## Calculated mean nearest-neighbour distance and density for crystals of space group P4mm

I calculated the mean nearest-neighbour distance and density of 9 crystals of space group P4mm with PBEsol in Quantum ESPRESSO 7.5, and the table below lists the results. Mean atomic masses follow from the formulas and are given here only for comparison.

```
crystal         mean nearest-neighbour distance (Å)  mean atomic mass (u)  density (g/cm³)
TiTaW2                                        2.731                149.12             15.4
TaWSi3Ge                                      2.641                 86.95             10.2
TiTaCo3Ru3                                    2.562                 88.60             11.6
CoPtSiGe                                      2.403                 88.68             11.0
Ru4SbP                                        2.366                 92.84             10.3
Ru4GeP                                        2.322                 84.65             10.1
Ba2Sr2Zr3HfO12                                2.236                 54.70              6.3
BaSrZrHfO6                                    2.233                 59.07              6.9
SrTi2SnO6                                     2.008                 39.81              5.5
```

Of all entries, TiTaW2 comes out with the largest mean nearest-neighbour distance (2.731 Å), while SrTi2SnO6 has the smallest (2.008 Å). On the whole, the mean nearest-neighbour distance is larger where the density is higher. An exception I find is CoPtSiGe, whose density (11.0 g/cm³) is higher than that of TaWSi3Ge (10.2 g/cm³) while its mean nearest-neighbour distance (2.403 Å) is smaller than that of TaWSi3Ge (2.641 Å).

Some of these crystals exist only on paper, and calculations like these do not show which of them can be made.